**Mean nearest-neighbour distance, maximum atomic spin moment and density of crystals that contain manganese**

We consider 11 crystals that contain manganese. Their mean nearest-neighbour distance, maximum atomic spin moment and density were calculated at the LDA level with VASP 6.6.1 and are listed in the table.

```json
[
  {"crystal": "Mn2Al2SnPb", "structure": "P4mm", "mean nearest-neighbour distance (Å)": 2.58, "max. spin moment of an atom (μB)": 1.590, "density (g/cm³)": 8.1},
  {"crystal": "SrMn2As2", "structure": "P-3m1", "mean nearest-neighbour distance (Å)": 2.46, "max. spin moment of an atom (μB)": 1.837, "density (g/cm³)": 6.2},
  {"crystal": "MnCd4S5", "structure": "R3m", "mean nearest-neighbour distance (Å)": 2.45, "max. spin moment of an atom (μB)": 4.197, "density (g/cm³)": 4.7},
  {"crystal": "MnSe", "structure": "Cmc2_1", "mean nearest-neighbour distance (Å)": 2.40, "max. spin moment of an atom (μB)": 3.737, "density (g/cm³)": 5.2},
  {"crystal": "MnAlFe2", "structure": "Heusler", "mean nearest-neighbour distance (Å)": 2.39, "max. spin moment of an atom (μB)": 1.963, "density (g/cm³)": 7.6},
  {"crystal": "MnZn6Be6FeCo2", "structure": "I-42m", "mean nearest-neighbour distance (Å)": 2.38, "max. spin moment of an atom (μB)": 1.703, "density (g/cm³)": 6.9},
  {"crystal": "Mn2As", "structure": "P4/nmm", "mean nearest-neighbour distance (Å)": 2.34, "max. spin moment of an atom (μB)": 1.953, "density (g/cm³)": 8.4},
  {"crystal": "MnNiP", "structure": "Pnma", "mean nearest-neighbour distance (Å)": 2.19, "max. spin moment of an atom (μB)": 1.704, "density (g/cm³)": 7.6},
  {"crystal": "Sr2ZrMnO6", "structure": "P4/mmm", "mean nearest-neighbour distance (Å)": 2.07, "max. spin moment of an atom (μB)": 2.593, "density (g/cm³)": 5.6},
  {"crystal": "Mn2Fe5NiB4", "structure": "Pm", "mean nearest-neighbour distance (Å)": 2.07, "max. spin moment of an atom (μB)": 1.324, "density (g/cm³)": 8.2},
  {"crystal": "HfTiMn2O6", "structure": "R3", "mean nearest-neighbour distance (Å)": 1.97, "max. spin moment of an atom (μB)": 4.041, "density (g/cm³)": 6.8}
]
```

As a rule, though not without exceptions, the crystals with the larger maximum atomic spin moments show the lower densities. Mn2As runs against this trend. Its maximum atomic spin moment is larger than that of MnZn6Be6FeCo2 (1.953 μB against 1.703 μB), yet its density is higher (8.4 g/cm³ against 6.9 g/cm³).

One more departure from the trend concerns MnAlFe2 and SrMn2As2, where the crystal with the larger maximum atomic spin moment, MnAlFe2 at 1.963 μB against 1.837 μB, does not have the expected density: its value of 7.6 g/cm³ is higher than the 6.2 g/cm³ found for SrMn2As2. The largest maximum atomic spin moment in the table belongs to MnCd4S5 (4.197 μB), and the smallest to Mn2Fe5NiB4 (1.324 μB).